This table covers 20 phosphorus-doped crystals. For each crystal it gives the distance to the site's neighbours and change in volume per atom. The values come from calculations with PBE+D3(BJ), run in the unnamed code.

| crystal | crystal structure | defect | mean distance to neighbours (Å) | change in volume (%) |
|---|---|---|---|---|
| InTe | R3m | P-doped, cell of 28 atoms | 2.543 | -2.625 |
| Bi3SbTe6 | P1 | P-doped, cell of 30 atoms | 2.745 | -2.603 |
| Bi2TeI | R-3m | P-doped, cell of 32 atoms | 2.751 | -2.233 |
| MoSe2 | P6_3/mmc | P-doped, cell of 24 atoms | 2.405 | -1.638 |
| Hf2SnSe6 | P-3m1 | P-doped, cell of 36 atoms | 2.551 | -1.581 |
| TaMoSe2S2 | P3m1 | P-doped, cell of 24 atoms | 2.425 | -1.339 |
| Hf2TeSe2S | P3m1 | P-doped, cell of 24 atoms | 2.535 | -1.228 |
| VMoS4 | P-6m2 | P-doped, cell of 24 atoms | 2.417 | -1.149 |
| GaIn3Se4 | P3m1 | P-doped, cell of 32 atoms | 2.503 | -1.069 |
| Hf3WSe8 | Pmm2 | P-doped, cell of 24 atoms | 2.529 | -1.014 |
| InSe | P6_3/mmc | P-doped, cell of 32 atoms | 2.519 | -0.998 |
| Bi3Te2S | P-3m1 | P-doped, cell of 36 atoms | 2.766 | -0.694 |
| Pt2TeSe2S | P3m1 | P-doped, cell of 24 atoms | 2.447 | -0.623 |
| NbWTeSe3 | P3m1 | P-doped, cell of 24 atoms | 2.420 | -0.554 |
| NbWS4 | P-6m2 | P-doped, cell of 24 atoms | 2.429 | -0.438 |
| NbWSe2S2 | Cm | P-doped, cell of 36 atoms | 2.430 | -0.231 |
| TaMoS4 | P-6m2 | P-doped, cell of 54 atoms | 2.429 | -0.231 |
| Nb2W2Se3S5 | P3m1 | P-doped, cell of 36 atoms | 2.437 | -0.074 |
| NbSbS4 | P-6m2 | P-doped, cell of 24 atoms | 2.632 | 1.973 |
| SnO | P4/nmm | P-doped, cell of 32 atoms | 2.508 | 2.349 |

Among these crystals, the change in volume per atom is largest for P-doped SnO (2.349 %). It is smallest for P-doped InTe (-2.625 %). The distance to the site's neighbours does not follow the change in volume per atom in any clear way here. Consider the 5 crystals that contain niobium. Their change in volume per atom has a mean of 0.135 %. The other crystals have a mean change in volume per atom of -1.112 %.